I have now computed defect formation energy, outward shift of the neighbours and maximum shift of a host atom for 15 point defects in crystals that contain indium with PBEsol, running the unnamed code, and the results are collected in the following table.

```
crystal	crystal structure	defect	defect formation energy (eV)	mean outward shift of neighbours (Å)	max. shift of a host atom (Å)
LiInTe2	I-42d	In vacancy, cell of 31 atoms	2.7	-0.5	2.561
Ga2In3As5	Imm2	As vacancy (next to 3 Ga and 1 In), cell of 29 atoms	2.7	-0.2	0.983
Sc3Zn2InO8	Cm	Sc vacancy (site 1 of 3), cell of 27 atoms	12.1	0.2	0.679
Ga4In3Sb6As	Cm	In vacancy (site 3 of 3), cell of 27 atoms	1.8	-0.5	0.582
Ba3In2SeO5	P4/mmm	Ba vacancy (12-fold site), cell of 32 atoms	7.3	0.2	0.373
Al2In5P5N2	Imm2	P vacancy (site 5 of 5), cell of 27 atoms	1.8	-0.3	0.327
InSnPBr	R3m	Sn vacancy, cell of 27 atoms	0.6	0.2	0.227
GaIn5Se6	–	Ga-on-Se antisite (site 5 of 6), sheet, cell of 36 atoms	3.1	0.2	0.227
RbIn2Au4	I4/mcm	In-on-Au antisite, cell of 28 atoms	0.1	0.0	0.203
Ga3In2Sb5	R3m	Ga-on-Sb antisite (site 1 of 5), cell of 30 atoms	1.0	-0.2	0.197
MnInO3	P6_3/mmc	In-on-Mn antisite, cell of 30 atoms	0.8	0.1	0.169
In3Sb2As	Imm2	As-on-Sb antisite, +2.25% biaxial strain in the (001) plane, cell of 30 atoms	-0.1	-0.1	0.146
Ga2In4As3P3	Cm	Ga-on-In antisite (site 3 of 4), cell of 36 atoms	-0.3	-0.1	0.145
AlGaIn2SbAs3	Pm	As-on-In antisite (next to 2 As and 2 Sb), cell of 32 atoms	1.1	0.0	0.122
GaInAsP	Pmm2	As-on-P antisite, cell of 32 atoms	0.1	0.1	0.070
```

As far as I can see, the defect formation energy tends to follow the maximum shift of a host atom: where the maximum shift of a host atom is larger, the defect formation energy is usually higher too. The trend fails for the In-on-Au antisite in RbIn2Au4 and the As-on-In antisite in AlGaIn2SbAs3. The In-on-Au antisite in RbIn2Au4 leads in maximum shift of a host atom, 0.203 Å to 0.122 Å, and yet its defect formation energy of 0.1 eV is lower than the 1.1 eV of the As-on-In antisite in AlGaIn2SbAs3. Of the crystals in the table, the Sc vacancy in Sc3Zn2InO8 has the highest defect formation energy (12.1 eV) and the Ga-on-In antisite in Ga2In4As3P3 the lowest defect formation energy (−0.3 eV). Each defect here is neutral, and its energy assumes that atoms are exchanged with the pure elements.